**Computed formation energy and mean nearest-neighbour distance of crystals that contain lead**

Here are 11 crystals that contain lead with their formation energy and mean nearest-neighbour distance, calculated with PBE using VASP. Keep in mind that the mean atomic mass comes from the formula, not from the calculations.

```
crystal               formation energy (eV/atom)  mean atomic mass (u)  mean nearest-neighbour distance (Å)
Si2SnPb5 (P3m1)                             0.32                   151                                2.754
SiSn2Pb (Pmm2)                              0.23                   118                                2.752
BaPbSO2 (P4/mmm)                           -1.23                    82                                2.486
La2SnPbSe6 (I4/m)                          -0.95                   108                                2.770
SrTi2PbO6 (Amm2)                           -2.75                    49                                1.994
Sr2TiPbO6 (I4/m)                           -2.40                    53                                2.125
Cd2Pb2Te2SeS (P1)                          -0.41                   126                                2.816
YGaPbO4 (I4mm)                             -2.12                    61                                2.075
Sr2MgNb2PbO9 (P-3m1)                       -2.68                    49                                2.148
ZrNbPb2O6 (R3m)                            -2.23                    69                                2.152
SiGe3Pb4 (Pm)                               0.32                   134                                2.637
```

On the whole, the formation energy rises with the mean atomic mass in this table. Against this, Cd2Pb2Te2SeS has a higher mean atomic mass than SiSn2Pb (126 u against 118 u), while its formation energy is lower: -0.41 eV/atom against 0.23 eV/atom. The 6 crystals that contain oxygen have a mean formation energy of -2.23 eV/atom, and the others one of -0.10 eV/atom.